**Calculated mean nearest-neighbour distance, Poisson's ratio and Young's modulus for crystals that contain zinc**

This table covers 12 crystals that contain zinc. For each, the mean nearest-neighbour distance, Poisson's ratio and Young's modulus were computed with SevenNet-0. SevenNet 0.13.0 was used.

```
crystal,mean nearest-neighbour distance (Å),Poisson's ratio,Young's modulus (GPa)
ZnCu (CsCl type),2.564,0.4425,40
MnZn (CsCl type),2.607,0.3688,58
ZnAlGaSe4 (I-4),2.445,0.2687,51
Zn2AlIn3O8 (R-3m),2.035,0.3304,148
ZnSiN2 (P-6m2),1.968,0.3811,137
MgZn3Cd2O6 (R3),2.028,0.3725,85
ZnIn4HgO8 (F-43m),2.164,0.3559,109
Zn2SnPbAs4 (Ama2),2.556,0.3847,34
Zn3AlAg3Sn (Pm),2.724,0.4211,31
ZnCrGaFe (P4mm),2.527,0.3448,118
Zn4SO3 (P-43m),2.068,0.3563,90
ZnBe2Cd2Te5 (R3m),2.576,0.3593,37
```

At the top of the range in mean nearest-neighbour distance stands Zn3AlAg3Sn, with 2.724 Å. At the bottom stands ZnSiN2, with 1.968 Å. The Young's modulus and the mean nearest-neighbour distance tend to move in opposite directions. A higher Young's modulus is mostly found with a smaller mean nearest-neighbour distance.

One exception is MnZn compared with Zn2SnPbAs4: MnZn has the higher Young's modulus of the two (58 GPa against 34 GPa), yet its mean nearest-neighbour distance is larger (2.607 Å against 2.556 Å). ZnCrGaFe and MgZn3Cd2O6 also go against the tendency. ZnCrGaFe has the higher Young's modulus (118 GPa against 85 GPa). Yet its mean nearest-neighbour distance is larger than that of MgZn3Cd2O6: 2.527 Å against 2.028 Å.